### Table of ionisation energy and electron affinity for films that contain aluminium

Below are the ionisation energy and electron affinity for 19 films that contain aluminium. I computed every value with LDA in CP2K. The structures are not relaxed at this level. I took them from a PBEsol relaxation done beforehand.

```
crystal	crystal structure	film	ionisation energy (eV)	electron affinity (eV)
YAlN2(11-20)	R-3m	6.4 Å	3.563	2.2
TiAlBi2O6(11-20)	R-3	5.5 Å	3.904	3.8
ScAlN2(11-20)	R-3m	6.0 Å	4.295	3.1
AlGa2SbAs2(100)	Pmn2_1	6.2 Å	5.056	5.0
AlIn2Sb2As(11-20)	P3m1	4.4 Å	5.176	3.8
AlInSbAs(11-20)	P3m1	8.7 Å	5.189	4.0
AlInCu2O4(10-10)	P-3m1	13.3 Å	5.289	5.0
AlB3As2P2(010)	Cm	6.8 Å	5.306	4.9
Al2GaIn3As3P3(010)	Cm	6.1 Å	5.328	4.9
VAlC2(10-10)	P6_3mc	8.6 Å	5.444	5.4
AlGa2AsP2(010)	Cm	7.8 Å	5.450	4.4
Al3In2As5(11-20)	R3m	4.1 Å	5.515	3.8
Al2In2AsN3(010)	Cm	3.5 Å	5.525	3.7
AlAgO2(11-20)	R-3m	4.3 Å	5.558	4.1
AlIn2N3(100)	Cmc2_1	15.3 Å	5.612	4.7
Al3AsP2(11-20)	P3m1	9.8 Å	5.655	4.8
GaAlN2(100)	P-4m2	11.0 Å	5.896	3.9
AlGaInN3(100)	C2/m	15.0 Å	6.880	6.8
AlGaO3(0001)	R-3	13.3 Å	7.026	3.3
```

I get the lowest ionisation energy for YAlN2(11-20) (3.563 eV) and the highest ionisation energy for AlGaO3(0001) (7.026 eV). The ionisation energy does not follow the electron affinity in any obvious way here.